Calculations with r2SCAN+rVV10 in VASP provide the effective hole mass and band gap of the 8 crystals that contain caesium shown in the table below. The crystal structures had been relaxed beforehand with r2SCAN.

| crystal | hole mass (mₑ) | band gap (eV) |
|---|---|---|
| CsSnI2Br (P4/mmm) | 0.046 | 0.434 |
| CsMgI3 (P6_3/mmc) | 0.984 | 3.669 |
| Cs2SiCl3F3 (Fmm2) | 1.524 | 5.206 |
| CsPbBr3 (Pnma) | 1.553 | 3.243 |
| CsMnI3 (P6_3/mmc) | 1.646 | 2.771 |
| Cs2LiLuCl6 (R-3m) | 1.886 | 5.851 |
| CsLuBr2Cl2 (R3m) | 1.887 | 4.738 |
| Cs2SiCl2F4 (I4/mmm) | 2.154 | 6.106 |

The band gap ranges from 0.434 eV for CsSnI2Br to 6.106 eV for Cs2SiCl2F4. As a rule, though with some exceptions, the crystals with a larger band gap are also those with a larger effective hole mass. CsMgI3 departs from this trend. Its band gap is larger than that of CsMnI3 (3.669 eV against 2.771 eV), yet its effective hole mass is smaller (0.984 mₑ against 1.646 mₑ). The 4 crystals that contain chlorine have a mean band gap of 5.475 eV, compared with 2.529 eV for the remainder.